For 10 films that contain platinum, the work function and density of states near the Fermi level were computed with the unnamed code using r2SCAN+SOC. The values are collected in the table below. Before these calculations, all structures were relaxed with r2SCAN.

| crystal | crystal structure | film | work function (eV) | DOS within 0.2 eV of the Fermi level (states/eV per atom) |
|---|---|---|---|---|
| LaPt2Si2(110) | P4/nmm | 8.5 Å | 4.00 | 0.30 |
| InPt3(311) | Cu3Au type | 7.2 Å | 4.93 | 0.78 |
| MgNbPt2(110) | P4/mmm | 8.1 Å | 4.50 | 0.70 |
| MgPd2Pt5(100) | I4/mmm | 9.7 Å | 5.12 | 1.07 |
| AlCu3Pt4(100) | I4/mmm | 9.9 Å | 5.03 | 0.38 |
| SrPt2Si(11-20) | P6_222 | 4.1 Å | 3.08 | 0.36 |
| TiPt3(111) | Cu3Au type | 13.5 Å | 5.30 | 0.40 |
| ScInPdPt(110) | F-43m | 6.9 Å | 4.19 | 0.52 |
| Pt5Rh(110) | P4/mmm | 5.8 Å | 5.55 | 1.53 |
| Al2Pt(311) | antifluorite | 14.2 Å | 4.43 | 0.40 |

Within this set, Pt5Rh(110) shows the highest density of states near the Fermi level and LaPt2Si2(110) the lowest. The table shows a general tendency for the density of states near the Fermi level to rise with the work function, even if individual crystals depart from it. Counter to this trend, the work function of AlCu3Pt4(100) (5.03 eV) is larger than that of ScInPdPt(110) (4.19 eV), and yet the density of states near the Fermi level of AlCu3Pt4(100) (0.38 states/eV per atom) is lower than that of ScInPdPt(110) (0.52 states/eV per atom). Similar as they are in work function (5.12 eV for MgPd2Pt5(100), 5.03 eV for AlCu3Pt4(100)), these two crystals are far apart in density of states near the Fermi level (1.07 states/eV per atom and 0.38 states/eV per atom).